Calculated density of states near the Fermi level, degree of spin polarisation near the Fermi level, net spin moment per atom and formation energy for crystals of space group Cmmm that contain gallium

All 7 crystals of space group Cmmm that contain gallium in the table were calculated in GPAW with PBEsol, and the density of states near the Fermi level, degree of spin polarisation near the Fermi level, net spin moment per atom and formation energy given are the resulting values.

```
crystal,DOS within 0.2 eV of the Fermi level (states/eV per atom),degree of spin polarisation (%),net moment per atom (μB),formation energy (eV/atom)
AlGaFe4B4,0.477,10.1,0.490,-0.36
TaMnGa2,0.562,7.7,0.646,-0.11
Mn4AlGaB4,0.571,26.2,0.145,-0.43
ZrMnGa2,0.601,1.2,0.615,-0.32
HfMnGa2,0.608,1.6,0.588,-0.26
TiMnGa2,0.647,3.9,0.536,-0.30
Mn6AlGa,0.939,46.9,0.374,-0.09
```

There is a general tendency here: where the net spin moment per atom is larger, the degree of spin polarisation near the Fermi level is usually lower. This does not hold for TaMnGa2 and HfMnGa2. The net spin moment per atom of TaMnGa2 is larger (0.646 μB against 0.588 μB), but its degree of spin polarisation near the Fermi level of 7.7 % is higher than the 1.6 % of HfMnGa2. Of the crystals in the table, 3 contain aluminium. Their mean net spin moment per atom is 0.336 μB, while that of the others is 0.596 μB.